**Table of band gap and elastic constant C11 for crystals of space group Fm-3m that contain platinum**

The table lists 10 crystals of space group Fm-3m that contain platinum together with their band gap and elastic constant C11, as calculated with PBEsol in VASP.

| crystal | band gap (eV) | C11 (GPa) |
|---|---|---|
| Rb2PtH6 | 3.92 | 25.8 |
| K2PtH6 | 3.85 | 30.1 |
| Cs2PtH6 | 3.77 | 21.7 |
| Na2PtH6 | 3.35 | 45.2 |
| Tl2PtCl6 | 1.46 | 29.6 |
| CuPt7 | 0.00 | 366.7 |
| AgPt7 | 0.00 | 345.6 |
| CoPt7 | 0.00 | 371.3 |
| AuPt7 | 0.00 | 329.7 |
| Co7Pt | 0.00 | 320.3 |

- Here is the band gap along one group: Na2PtH6 3.35 eV, K2PtH6 3.85 eV, Rb2PtH6 3.92 eV, Cs2PtH6 3.77 eV. It neither rises nor falls all the way.
- Where the elastic constant C11 is higher, the band gap is usually smaller.
- The trend does not hold for Rb2PtH6 compared with Cs2PtH6. With 25.8 GPa against 21.7 GPa, Rb2PtH6 has the higher elastic constant C11, but its band gap of 3.92 eV is larger than that of Cs2PtH6, which is 3.77 eV.
- With an elastic constant C11 of 30.1 GPa for K2PtH6 and 29.6 GPa for Tl2PtCl6, the two are close, yet the band gap is 3.85 eV for K2PtH6 and 1.46 eV for Tl2PtCl6.

The PBEsol band gaps should be read as on the small side, since they are usually below measured ones.